Band gap, lattice parameter a and Debye temperature of crystals with the half-Heusler structure that contain bismuth

The table below lists band gap, lattice parameter a and Debye temperature for 7 crystals with the half-Heusler structure that contain bismuth, all calculated with r2SCAN in the unnamed code.

```
crystal  band gap (eV)   a (Å)  elastic Debye temperature (K)
VFeBi             0.64  5.8906                         239.52
YNiBi             0.31  6.4494                         291.63
LuPtBi            0.00  6.6213                         214.03
YPdBi             0.18  6.6869                         245.13
YPtBi             0.00  6.7033                         232.95
DyPtBi            0.00  6.7157                         211.24
LaPtBi            0.00  6.9376                         197.44
```

In this set the Debye temperature is highest for YNiBi (291.63 K) and lowest for LaPtBi (197.44 K). In most cases, a crystal whose Debye temperature is higher also has a larger band gap.

Compared with VFeBi, YNiBi has a higher Debye temperature, 291.63 K against 239.52 K. Even so, its band gap of 0.31 eV is smaller than that of VFeBi, 0.64 eV. The 4 crystals that contain platinum have a mean Debye temperature of 213.91 K. The others average 258.76 K.